## Change in volume per atom and distance to the site's neighbours of point defects in crystals that contain zirconium

Listed below are 10 point defects in crystals that contain zirconium together with their change in volume per atom and distance to the site's neighbours, as obtained from calculations with PBE+D3(BJ) in VASP.

```
crystal	crystal structure	defect	change in volume (%)	mean distance to neighbours (Å)
ZrTiSn2S8	P3m1	4.17% P	-1.020	2.468
Zr2HfS6	C2/m	16.7% Sb	0.916	2.592
ZrHfSnSe6	P3m1	Ta-doped, cell of 36 atoms	-1.397	2.621
ZrHfSnS6	P3m1	Se-doped, cell of 36 atoms	0.746	2.678
ZrPtS4	P3m1	Bi-doped, cell of 24 atoms	-0.065	2.702
ZrHfTiSe6	P3m1	Lu-doped, cell of 36 atoms	0.568	2.725
ZrSnSe4	P2/m	In-doped, cell of 24 atoms	-0.464	2.781
ZrMoTeS3	P3m1	5.56% I	2.033	2.787
ZrHf3Te3Se5	Pm	I-doped, cell of 24 atoms	1.740	2.956
ZrHfS4	P-3m1	I-doped, cell of 36 atoms	2.083	2.971
```

The change in volume per atom ranges from -1.397 % for Ta-doped ZrHfSnSe6 to 2.083 % for I-doped ZrHfS4. The data suggest that change in volume per atom and distance to the site's neighbours are linked, in the sense that a larger distance to the site's neighbours is mostly found together with a larger change in volume per atom.

A counterexample is provided by Zr2HfS6 with 16.7% Sb and In-doped ZrSnSe4. The former has the larger change in volume per atom, 0.916 % as opposed to -0.464 %, but the smaller distance to the site's neighbours, 2.592 Å as opposed to 2.781 Å. Averaged over the 4 crystals that contain tin, the change in volume per atom is -0.534 %. The average for the other crystals is 1.212 %.